This table gives calculated mean nearest-neighbour distance, formation energy and density for 9 crystals that contain nickel. All values come from PBE calculations that we run in the unnamed code.

| crystal | mean nearest-neighbour distance (Å) | formation energy (eV/atom) | density (g/cm³) |
|---|---|---|---|
| V3Ga2Ni3N2 (P-4m2) | 2.077 | -0.40 | 7.13 |
| Ni7Si4 (P-6m2) | 2.317 | -0.47 | 6.82 |
| NiPtRh2Pb8 (P422) | 2.927 | -0.04 | 12.67 |
| LiNi2Sn (Heusler) | 2.602 | -0.26 | 7.44 |
| CoNiCuGe2 (Pm) | 2.433 | -0.19 | 8.25 |
| TiCoNi3Si10 (R3m) | 2.333 | -0.36 | 4.49 |
| NiPd2PtGe4 (Pm) | 2.468 | -0.41 | 9.84 |
| NiRu5 (Pmn2_1) | 2.623 | 0.07 | 11.67 |
| NiPt3Si3Ge (Pm) | 2.421 | -0.56 | 11.10 |

Crystals with a higher formation energy tend to have a larger mean nearest-neighbour distance as well. Compared with NiPt3Si3Ge, V3Ga2Ni3N2 goes against the trend. It has a higher formation energy, -0.40 eV/atom instead of -0.56 eV/atom, and still its mean nearest-neighbour distance of 2.077 Å is smaller than the 2.421 Å of NiPt3Si3Ge. Taking the 3 crystals that contain silicon as one group, we obtain a mean formation energy of -0.46 eV/atom. The other crystals give -0.20 eV/atom.